Mean nearest-neighbour distance and effective hole mass of crystals that contain nitrogen

For 6 crystals that contain nitrogen, the mean nearest-neighbour distance and effective hole mass were computed at the PBE level with VASP. The results are collected in the table. Unlike the other values, the mean atomic mass follows from the chemical formula.

| crystal | structure | mean atomic mass (u) | mean nearest-neighbour distance (Å) | hole mass (mₑ) |
|---|---|---|---|---|
| Sc5Al3N8 | P2/m | 26.11 | 2.13 | 0.31 |
| Sc2AlGaN4 | Cm | 30.33 | 2.12 | 0.42 |
| Sc4InN5 | R3m | 36.47 | 2.12 | 0.64 |
| YGaN2 | Cm | 46.66 | 2.06 | 1.81 |
| YAlN2 | Ima2 | 35.98 | 2.01 | 2.58 |
| GaIn2BN4 | Cm | 45.78 | 1.81 | 0.18 |

No clear relation between the mean atomic mass and the effective hole mass is apparent in this table. The effective hole mass is 0.64 mₑ for Sc4InN5 and 2.58 mₑ for YAlN2, a clear difference, even though the mean atomic mass is almost the same (36.47 u and 35.98 u).